We ran PBEsol in FLEUR MaX-R8.1 on 7 crystals of space group P-6m2 that contain sulfur. What came out is the maximum atomic spin moments you see in the table. The geometries here were relaxed with PBE+D3(BJ) first. These calculations used them as they were. The mean atomic mass is just the formula, worked out. No calculation needed.

| crystal | max. spin moment of an atom (μB) | mean atomic mass (u) |
|---|---|---|
| ReTeS | 0.000 | 115.3 |
| VWTe2S2 | 0.649 | 92.4 |
| TaReW2S8 | 0.343 | 82.6 |
| VW3S8 | 0.374 | 71.6 |
| TiTeS | 0.000 | 69.2 |
| ZrReS4 | 0.000 | 67.6 |
| VBiS4 | 0.600 | 64.7 |

Average the maximum atomic spin moment over the 3 crystals that contain vanadium. You get 0.541 μB. Over the rest, 0.086 μB. Compare the mean atomic mass with the maximum atomic spin moment. There's no clear pattern in this table.